Minimum direct gaps of crystals of space group I-4 that contain phosphorus

The minimum direct gaps reported here for 11 crystals of space group I-4 that contain phosphorus are calculated values. I obtained them with G0W0@PBE, as implemented in VASP 6.6.1, and list them in the table. The crystal structures were relaxed beforehand with PBEsol. The mean atomic mass column requires no calculation, as it is determined by the formula of each crystal.

| crystal | minimum direct gap (eV) | mean atomic mass (u) |
|---|---|---|
| In5AsP4 | 0.90 | 77.29 |
| Ga4InP5 | 2.35 | 54.86 |
| Ga5AsP4 | 2.43 | 54.74 |
| Al4SbAs2P | 1.75 | 51.31 |
| InPS4 | 3.74 | 45.67 |
| Al5AsP4 | 2.69 | 33.37 |
| GaPO4 | 8.19 | 27.45 |
| NaLiAsPN4 | 6.21 | 23.98 |
| LiZnPO4 | 8.00 | 23.90 |
| AlPO4 | 8.96 | 20.33 |
| BPO4 | 10.70 | 17.63 |

I observe a general tendency for the minimum direct gap to be smaller in crystals whose mean atomic mass is higher, with some exceptions. This does not hold for Ga4InP5 and Al4SbAs2P. Although Ga4InP5 has the higher mean atomic mass (54.86 u against 51.31 u), its minimum direct gap (2.35 eV) is larger than that of Al4SbAs2P (1.75 eV). The series BPO4 10.70 eV, AlPO4 8.96 eV, GaPO4 8.19 eV differs only in one element, taken down a group, and the minimum direct gap falls monotonically along it.